Table of maximum atomic spin moment and band gap on the k-point mesh for crystals that contain thallium

Calculations with PBE+U in VASP gave maximum atomic spin moment and band gap on the k-point mesh for 9 crystals that contain thallium. The table collects the results. Zero stands for any gap under 0.1 eV. Unlike the other columns, the mean atomic mass follows directly from the formula.

| crystal | structure | max. spin moment of an atom (μB) | mean atomic mass (u) | gap on the k-point mesh (eV) |
|---|---|---|---|---|
| LiTl2CoF6 | C2/c | 3.2 | 58.9 | 1.33 |
| CrTlO3 | Pnma | 2.9 | 60.9 | 0.68 |
| TlNiSnO4 | P-3m1 | 1.8 | 63.7 | 0.41 |
| MnTl3F6 | R-3 | 4.7 | 78.2 | 0.69 |
| V2Tl4O7 | P-3m1 | 0.0 | 79.3 | 2.66 |
| CrTl3O3 | I-43m | 2.9 | 101.9 | 1.50 |
| Eu3Tl4Si6 | P-3m1 | 6.7 | 110.9 | 0.00 |
| EuAl12Tl16 | I-43m | 6.8 | 129.2 | 0.00 |
| Gd2Lu3Tl3 | P6_3/mcm | 7.0 | 181.6 | 0.00 |

Split the table by whether the crystals contain oxygen. The 4 that do have a mean band gap on the k-point mesh of 1.31 eV. The others have a mean of 0.40 eV. A larger band gap on the k-point mesh mostly goes with a smaller maximum atomic spin moment. This is a tendency, not a strict rule. The tendency fails for LiTl2CoF6 and TlNiSnO4. The band gap on the k-point mesh is 1.33 eV for LiTl2CoF6 and 0.41 eV for TlNiSnO4. The maximum atomic spin moment is 3.2 μB for LiTl2CoF6 and 1.8 μB for TlNiSnO4, so that of LiTl2CoF6 is larger.